11 films with (001) faces, each with its ionisation energy and surface energy. The numbers come from my PBEsol calculations in VASP.

| crystal | crystal structure | film | ionisation energy (eV) | surface energy (J/m²) |
|---|---|---|---|---|
| YN(001) | rock salt | 4.9 Å | 3.0 | 1.09 |
| NaSbO2(001) | C2/c | 8.7 Å | 4.7 | 0.45 |
| LiScTe4(001) | P2_1/c | 3.5 Å | 4.7 | 0.40 |
| Sb3N5(001) | Cmcm | 10.4 Å | 5.8 | 1.68 |
| HfO2(001) | rutile | 9.6 Å | 6.0 | 1.89 |
| LiAlO2(001) | P4_12_12 | 4.7 Å | 6.1 | 1.70 |
| LaNbO4(001) | I4_1/a | 5.7 Å | 6.8 | 0.70 |
| MgGeO3(001) | C2/m | 6.2 Å | 7.0 | 0.63 |
| BiPO4(001) | Cmcm | 3.6 Å | 7.1 | 0.40 |
| YNbO4(001) | P2/c | 5.3 Å | 7.3 | 0.94 |
| MgF2(001) | rutile | 7.6 Å | 7.8 | 1.08 |

There is no obvious link between the ionisation energy and the surface energy in these data.